**Calculated shear modulus and Debye temperature for crystals of space group I4mm**

Here we compare shear modulus and Debye temperature for 8 crystals of space group I4mm. The values come from calculations with MACE-MPA-0, run in MACE.

| crystal | shear modulus (GPa) | elastic Debye temperature (K) |
|---|---|---|
| Ca4SnAs | 22 | 273.89 |
| LuVHg | 29 | 192.83 |
| MnFePd | 52 | 339.90 |
| Ba3HfSnO7 | 64 | 394.89 |
| TiAl2RuW | 90 | 436.77 |
| HfTiMoN3 | 110 | 516.65 |
| Co3IrRu | 126 | 452.76 |
| TiNb2CN2 | 141 | 673.14 |

Shear modulus and Debye temperature tend to move together. Where the shear modulus is higher, the Debye temperature is mostly higher. Not every crystal fits. LuVHg has a higher shear modulus than Ca4SnAs (29 GPa against 22 GPa), but a lower Debye temperature (192.83 K against 273.89 K). TiNb2CN2 has the highest Debye temperature in the table, at 673.14 K. LuVHg has the lowest Debye temperature, at 192.83 K. The 3 crystals that contain titanium have a mean Debye temperature of 542.19 K. The others average 330.85 K.